### Computed surface energy and mean nearest-neighbour distance for films that contain manganese

For 11 films that contain manganese, the table gives the surface energy and mean nearest-neighbour distance as obtained from PET-OMat-S calculations carried out with UPET 0.3.1.

```
crystal         crystal structure    film  surface energy (J/m²)  mean nearest-neighbour distance (Å)
CaMn2P2(11-20)              P-3m1   3.7 Å                  1.089                                2.390
MnZnPd2(110)                 Pmmm   9.0 Å                  1.166                                2.642
MnFe2Co2(001)                C2/m  13.6 Å                  2.743                                2.427
MnCo2(0001)             CdI2 type  17.9 Å                  2.161                                2.407
NbMn2Al(110)              Heusler   8.5 Å                  2.080                                2.566
MnNi2Sb(110)              Heusler   6.3 Å                  0.974                                2.546
MnAlFe2(110)              Heusler   4.0 Å                  2.272                                2.391
MnGa(110)                  P4/mmm  13.4 Å                  1.295                                2.625
Na2MnN2(11-20)              P-3m1   5.9 Å                 −0.048                                2.011
LaMn2Si2(101)              I4/mmm  11.3 Å                  1.608                                2.487
Mn2Ru3(001)                  Immm  13.3 Å                  2.725                                2.559
```

The surface energy does not follow the mean nearest-neighbour distance in any recognisable way here. With 2.390 Å and 2.391 Å, CaMn2P2(11-20) and MnAlFe2(110) are close in mean nearest-neighbour distance, yet their surface energy is 1.089 J/m² and 2.272 J/m² respectively. Of the crystals listed, MnFe2Co2(001) has the highest surface energy, 2.743 J/m², and Na2MnN2(11-20) the lowest, −0.048 J/m².